The table lists the density and volume per atom of 7 crystals of space group P-43m, calculated with PET-MAD-S 1.6+D3(BJ) in UPET. The column for mean atomic mass was derived from the chemical formula, not calculated.

\begin{tabular}{lrrr}
\hline
crystal & density (g/cm³) & mean atomic mass (u) & volume per atom (Å³) \\
\hline
GeC7 & 4.575 & 19.59 & 7.109 \\
Ga4P3N & 4.579 & 48.23 & 17.489 \\
AlGa3P4 & 3.733 & 45.01 & 20.021 \\
Be4Te3Se & 4.967 & 62.23 & 20.804 \\
Zn4TeS3 & 4.723 & 60.66 & 21.328 \\
GaAl3As4 & 4.145 & 56.29 & 22.553 \\
AlGa3Sb4 & 5.250 & 90.40 & 28.594 \\
\hline
\end{tabular}

Crystals with a higher mean atomic mass mostly had a larger volume per atom as well. One exception was Be4Te3Se: its mean atomic mass was higher than that of GaAl3As4 (62.23 u against 56.29 u), yet its volume per atom was smaller (20.804 Å³ against 22.553 Å³).

AlGa3Sb4 had the largest volume per atom in the table (28.594 Å³), and GeC7 had the smallest volume per atom (7.109 Å³). Of the entries, 3 contain aluminium. Their mean volume per atom was 23.723 Å³, compared with 16.683 Å³ for the others.